# Films that contain niobium: density of states near the Fermi level, work function and surface energy

For 11 films that contain niobium, the table gives the density of states near the Fermi level, work function and surface energy as calculated in VASP at the PBEsol level.

```
crystal            crystal structure    film  DOS within 0.2 eV of the Fermi level (states/eV per atom)  work function (eV)  surface energy (J/m²)
NbW4(110)                     I4/mmm   6.7 Å                                                       0.97                4.81                  3.476
TaNb(010)                       Cmmm   7.0 Å                                                       1.31                4.79                  2.457
NbRuO4(100)                     Cmmm   9.7 Å                                                       0.81                4.79                  1.233
TiNbAl2Ru4(11-20)               R-3m   6.4 Å                                                       0.67                4.66                  2.728
Nb2W3(110)                      C2/m   4.3 Å                                                       1.03                4.40                  3.297
Nb2WCN2(010)                    Amm2   5.9 Å                                                       0.52                4.22                  3.138
Ta2NbV2C5(001)                  Immm  23.0 Å                                                       0.52                4.22                  3.754
Ta2Nb3WC6(100)                  C2/m   4.7 Å                                                       0.61                4.19                  3.494
Nb4C3(11-20)                    R-3m   7.8 Å                                                       0.62                3.70                  3.489
NbW2CN2(100)                      C2   9.1 Å                                                       0.38                3.68                  3.414
Ti2NbCN2(001)                   Immm  13.7 Å                                                       0.44                3.26                  2.690
```

NbW4(110) has the largest work function in the table, 4.81 eV, and Ti2NbCN2(001) has the smallest work function, 3.26 eV. Crystals with a higher density of states near the Fermi level mostly have a larger work function as well. Nb4C3(11-20) and Nb2WCN2(010) run counter to this tendency. The density of states near the Fermi level of Nb4C3(11-20) (0.62 states/eV per atom) exceeds that of Nb2WCN2(010) (0.52 states/eV per atom), whereas the work function of Nb4C3(11-20) (3.70 eV) is smaller than that of Nb2WCN2(010) (4.22 eV). Averaged over the 6 crystals that contain carbon, the work function is 3.88 eV. For the rest it is 4.69 eV.